## Band gap, electron affinity and ionisation energy across a set of films that contain aluminium

The table below gives the band gap, electron affinity and ionisation energy of 12 films that contain aluminium, calculated with optB86b-vdW in VASP. The structures used here had already been relaxed with another method, PBEsol.

```
crystal               crystal structure                     film  band gap (eV)  electron affinity (eV)  ionisation energy (eV)
ZnAlPS(11-20)                         –   13 Å, P at the surface           1.79                   4.169                   5.963
Al6SbAsP4(100)                        –   8 Å, Sb at the surface           1.19                   4.433                   5.626
NaAlO2(11-20)                      R-3m                    5.7 Å           3.53                   2.237                   5.768
Zn7Al7P5S7N2(11-20)                   –   13 Å, N at the surface           1.73                   3.790                   5.522
AlSb(110)                   zinc blende                   17.5 Å           0.64                   4.319                   4.960
Al3AsP2(100)                          –   8 Å, As at the surface           1.31                   4.478                   5.783
AlInAs2(11-20)                      R3m                   12.5 Å           1.03                   4.202                   5.228
Zn7Al7Sb2P5S7(11-20)                  –  13 Å, Sb at the surface           1.54                   4.046                   5.590
Al2S3(0001)                        R-3c                    5.4 Å           2.04                   4.037                   6.073
AlP(11-20)                     wurtzite                    9.7 Å           1.88                   4.059                   5.934
AlTlAsP(11-20)                     P3m1                   10.3 Å           0.63                   4.442                   5.075
Zn7Al7As2P5S7(11-20)                  –  13 Å, As at the surface           1.77                   4.116                   5.889
```

A larger electron affinity usually goes with a smaller band gap in this table. This is a tendency, and it has exceptions. The tendency does not hold everywhere. Take ZnAlPS(11-20) and Zn7Al7Sb2P5S7(11-20): ZnAlPS(11-20) has the larger electron affinity, 4.169 eV against 4.046 eV, but its band gap of 1.79 eV is larger than the 1.54 eV of Zn7Al7Sb2P5S7(11-20). Among the crystals that contain arsenic, of which there are 5, the electron affinity averages 4.334 eV. The rest of the table averages 3.808 eV. The largest electron affinity in the table belongs to Al3AsP2(100), at 4.478 eV, and the smallest to NaAlO2(11-20), at 2.237 eV.